### Crystals that contain ruthenium and their density of states near the Fermi level and density

For this table we took 6 crystals that contain ruthenium and ran BLYP calculations in VASP to get their density of states near the Fermi level and density. Unlike the other columns, the mean atomic mass needed no calculation, since the formula fixed it. BLYP usually gives volumes slightly larger than measured, and so densities slightly too low.

| crystal | structure | DOS within 0.2 eV of the Fermi level (states/eV per atom) | mean atomic mass (u) | density (g/cm³) |
|---|---|---|---|---|
| AlRu | CsCl type | 0.8 | 64.03 | 7.6 |
| VRu | CsCl type | 1.9 | 76.01 | 8.9 |
| Nb2Ru | I4/mmm | 1.0 | 95.63 | 9.0 |
| Ti3Ru2W | P4/mmm | 0.7 | 88.26 | 9.4 |
| Ta3Nb2Ru3 | R-3m | 1.0 | 128.98 | 12.1 |
| Ta2Ru | I4/mmm | 1.0 | 154.32 | 14.7 |

VRu stood out with the highest density of states near the Fermi level of the set, 1.9 states/eV per atom, and Ti3Ru2W with the lowest density of states near the Fermi level, 0.7 states/eV per atom. Between mean atomic mass and density of states near the Fermi level we found no clear relation in this table.